### Crystals of space group R-3 that contain oxygen: density and mean nearest-neighbour distance

The values in this table are density and mean nearest-neighbour distance for 13 crystals of space group R-3 that contain oxygen, calculated in MACE 0.3.16 at the MACE-MPA-0 level. Keep in mind that the average atomic mass is simply worked out from the formula and involves no calculation of the crystal.

| crystal | density (g/cm³) | mean nearest-neighbour distance (Å) | mean atomic mass (u) |
|---|---|---|---|
| Lu4Ti3O12 | 8.0 | 2.01 | 54 |
| La2PtSiO6 | 7.8 | 1.99 | 60 |
| BiSbO3 | 7.4 | 2.13 | 76 |
| La2ZnMoO6 | 6.8 | 2.12 | 54 |
| La4Al3GaO12 | 6.5 | 2.04 | 45 |
| La2ZrZnO6 | 6.4 | 2.16 | 53 |
| MnSnO3 | 5.8 | 2.09 | 44 |
| CaLa2MoO6 | 5.8 | 2.15 | 51 |
| GePbB2O6 | 5.8 | 1.56 | 40 |
| Na2TaNbO6 | 5.6 | 2.09 | 42 |
| ZrTeH2O6 | 5.5 | 1.59 | 32 |
| VPbB2O6 | 5.4 | 1.56 | 38 |
| Al3InO6 | 4.9 | 1.91 | 29 |

Crystals with a higher mean atomic mass tend to have a higher density as well, though this is a tendency rather than a strict rule. BiSbO3 goes against this. Its mean atomic mass is higher than that of Lu4Ti3O12 (76 u against 54 u), yet its density is lower (7.4 g/cm³ against 8.0 g/cm³). The atoms of BiSbO3 are heavier than those of Lu4Ti3O12, yet BiSbO3 is the less dense of the two. The reason is that they take up more room: the volume per atom is 16.951 Å³ for BiSbO3 against 11.297 Å³ for Lu4Ti3O12. Since density is mean atomic mass over volume per atom, the extra volume outweighs the extra mass. Of all the entries, Lu4Ti3O12 comes out with the highest density (8.0 g/cm³) and Al3InO6 with the lowest (4.9 g/cm³).